## Calculated mean nearest-neighbour distances for crystals that contain silicon

These 9 crystals that contain silicon are listed with their mean nearest-neighbour distances, which we calculated with PET-MAD-S 1.6 in UPET. The mean atomic mass is not a calculated result. It follows directly from the formula.

<table>
<tr><th>crystal</th><th>mean nearest-neighbour distance (Å)</th><th>mean atomic mass (u)</th></tr>
<tr><td>YRh2Si2 (I4/mmm)</td><td>2.5282</td><td>70.2</td></tr>
<tr><td>SiGe (P3m1)</td><td>2.3920</td><td>50.4</td></tr>
<tr><td>LiLaSi3 (I4mm)</td><td>2.6099</td><td>46.0</td></tr>
<tr><td>SiGe2Sn (P6_3mc)</td><td>2.4784</td><td>73.0</td></tr>
<tr><td>SiGeO4 (Pmmm)</td><td>1.8115</td><td>27.5</td></tr>
<tr><td>Ti2SiGeO8 (Immm)</td><td>1.8376</td><td>27.0</td></tr>
<tr><td>TaSiGe (P3_212)</td><td>2.6106</td><td>93.9</td></tr>
<tr><td>W2MoSi5Ge (P1)</td><td>2.5559</td><td>75.2</td></tr>
<tr><td>Ca2AuPd3Si4 (C222)</td><td>2.5707</td><td>70.9</td></tr>
</table>

Looking at mean nearest-neighbour distance, the range runs from 1.8115 Å for SiGeO4 up to 2.6106 Å for TaSiGe. A higher mean atomic mass usually comes with a larger mean nearest-neighbour distance here, with some exceptions. Compare SiGe2Sn and LiLaSi3. The mean atomic mass of SiGe2Sn is higher (73.0 u against 46.0 u), but its mean nearest-neighbour distance is smaller (2.4784 Å against 2.6099 Å).